Below are 9 crystals that contain oxygen with their volume per atom and bulk modulus, calculated with PBEsol+D3(BJ) using SIESTA.

```
crystal    structure  volume per atom (Å³)  bulk modulus (GPa)
Al2O3           R-3c                  8.50               242.8
MgZn3O4        P-43m                 11.64               132.9
SrMg3O4        Pm-3m                 11.72               125.5
Ca2MgO3        P-3m1                 11.92               131.9
In2O3           R-3c                 12.82               160.0
Ba2AgSbO6       I4/m                 14.27               122.1
SrBiSbO6        P312                 15.30                88.3
SrO        rock salt                 16.49               102.0
Sr6SnPbO2      Fm-3m                 25.62                55.2
```

Where the bulk modulus is higher, the volume per atom is usually smaller. The tendency does not hold for In2O3 and SrMg3O4. With 160.0 GPa, In2O3 has a higher bulk modulus than SrMg3O4 (125.5 GPa), while its volume per atom, 12.82 Å³, is larger than that of SrMg3O4 (11.72 Å³).

The range of volume per atom runs from 8.50 Å³ for Al2O3 up to 25.62 Å³ for Sr6SnPbO2. The 4 crystals that contain strontium have a mean volume per atom of 17.28 Å³, the rest one of 11.83 Å³. A calculation like this says nothing about whether each crystal can be made. A few of them are known only on paper.